**Crystals that contain phosphorus: calculated bulk modulus, Poisson's ratio, effective hole mass and shear modulus**

For 6 crystals that contain phosphorus we calculated the bulk modulus, Poisson's ratio, effective hole mass and shear modulus with PBE+D3(BJ), using the unnamed code. The results are collected in the table below.

```
crystal             bulk modulus (GPa)  Poisson's ratio  hole mass (mₑ)  shear modulus (GPa)
SiGe5AsP5 (Cm)                    42.7           0.1745            0.27                35.48
ZrHf3P4I4 (P3m1)                  32.9           0.2035            1.07                24.31
Zr3HfP4I4 (P3m1)                  32.6           0.2038            1.07                24.06
SrHgPBr (Pmm2)                    24.4           0.2743            0.97                12.97
Al2PBrCl2 (P2/m)                  14.1           0.2787            1.27                 7.33
Ti2Cd2P3Cl3 (C2/m)                38.0           0.3044            0.74                17.10
```

The Poisson's ratio spans a range from 0.1745 for SiGe5AsP5 up to 0.3044 for Ti2Cd2P3Cl3. Sorting by shear modulus and by Poisson's ratio gives broadly opposite orders, since crystals with a higher shear modulus tend to have a lower Poisson's ratio. A counterexample: Ti2Cd2P3Cl3 (shear modulus 17.10 GPa, Poisson's ratio 0.3044) and SrHgPBr (shear modulus 12.97 GPa, Poisson's ratio 0.2743). The shear modulus of Ti2Cd2P3Cl3 is higher, yet its Poisson's ratio is higher.